Survey of crystals of space group I4/mcm that contain selenium with respect to mean nearest-neighbour distance, density and lattice parameter c

For 10 crystals of space group I4/mcm that contain selenium, the mean nearest-neighbour distance, density and lattice parameter c were calculated with LDA using VASP. The results are collected in the following table.

```
crystal,mean nearest-neighbour distance (Å),density (g/cm³),c (Å)
LiInSe2,2.7252,5.3,6.606
ScInSe2,2.7452,5.3,6.785
GaInSe2,2.5927,6.0,6.216
SnSe2,2.6161,6.3,7.325
InSbSe2,2.8900,6.6,7.258
AlTlSe2,2.5906,6.6,6.272
InAgSe2,2.7203,7.3,6.549
GaTlSe2,2.6072,7.4,6.318
TlSe,2.8456,8.9,6.888
InAuSe2,2.7237,9.2,6.613
```

At the two ends of the range in lattice parameter c are GaInSe2, with 6.216 Å, and SnSe2, with 7.325 Å. There is a general tendency for the lattice parameter c to be larger in crystals with a larger mean nearest-neighbour distance. Not every pair follows the trend, however. LiInSe2 has a larger mean nearest-neighbour distance than SnSe2, with 2.7252 Å compared with 2.6161 Å, but its lattice parameter c of 6.606 Å is smaller than the 7.325 Å of SnSe2.